# Defect formation energy and outward shift of the neighbours of scandium vacancies

Listed below are 15 scandium vacancies together with their defect formation energy and outward shift of the neighbours. All values were calculated with PBEsol using the unnamed code.

```
crystal	crystal structure	defect	defect formation energy (eV)	mean outward shift of neighbours (Å)
Sc2O3	Ia-3	Sc vacancy (site 1 of 2), cell of 39 atoms	14.01	0.17
LaScO3	Pnma	Sc vacancy, cell of 39 atoms	13.66	0.11
ScAlIn2O6	P-6m2	Sc vacancy, cell of 39 atoms	13.53	0.07
Sc2GaInO6	R3	Sc vacancy (site 1 of 2), cell of 39 atoms	13.49	0.21
SrSc2O4	Cmcm	Sc vacancy, cell of 41 atoms	12.93	0.17
Sc3Zn2InO8	Cm	Sc vacancy (site 1 of 3), cell of 27 atoms	12.14	0.24
Y2Sc4O9	R3	Sc vacancy (5-fold site), cell of 59 atoms	11.37	0.34
Sc3InN4	R-3m	Sc vacancy (site 1 of 2), cell of 31 atoms	9.79	0.13
ScAlN2	Pmmm	Sc vacancy, +1.6% biaxial strain in the (100) plane, cell of 63 atoms	9.17	0.05
Sc2GaInN4	R-3m	Sc vacancy, cell of 31 atoms	8.98	0.12
Sc2Se3	R-3	Sc vacancy (site 2 of 3), cell of 39 atoms	7.01	0.05
Sc4Ir7Si6	Im-3m	Sc vacancy, cell of 33 atoms	4.56	-0.05
Sc7P3	P6_3mc	Sc vacancy (site 1 of 3), cell of 39 atoms	2.57	0.00
Sc6GaTe2	P-62m	Sc vacancy (12-fold site), cell of 26 atoms	1.46	-0.14
Sc7Cl10	C2/m	Sc vacancy (site 3 of 4), cell of 50 atoms	-2.77	-0.23
```

Crystals with a higher defect formation energy tend to have a larger outward shift of the neighbours as well. The Sc vacancy in LaScO3 and the Sc vacancy in Y2Sc4O9 go against this. Although the defect formation energy of the Sc vacancy in LaScO3 (13.66 eV) is higher than that of the Sc vacancy in Y2Sc4O9 (11.37 eV), a smaller outward shift of the neighbours is obtained for the Sc vacancy in LaScO3: 0.11 Å against 0.34 Å. Likewise, the Sc vacancy in ScAlIn2O6 is found to have a higher defect formation energy than the Sc vacancy in Sc3Zn2InO8 (13.53 eV and 12.14 eV, respectively), yet an outward shift of the neighbours that is smaller (0.07 Å and 0.24 Å). Defect energies are for neutral defects, with atoms exchanged with the pure elements.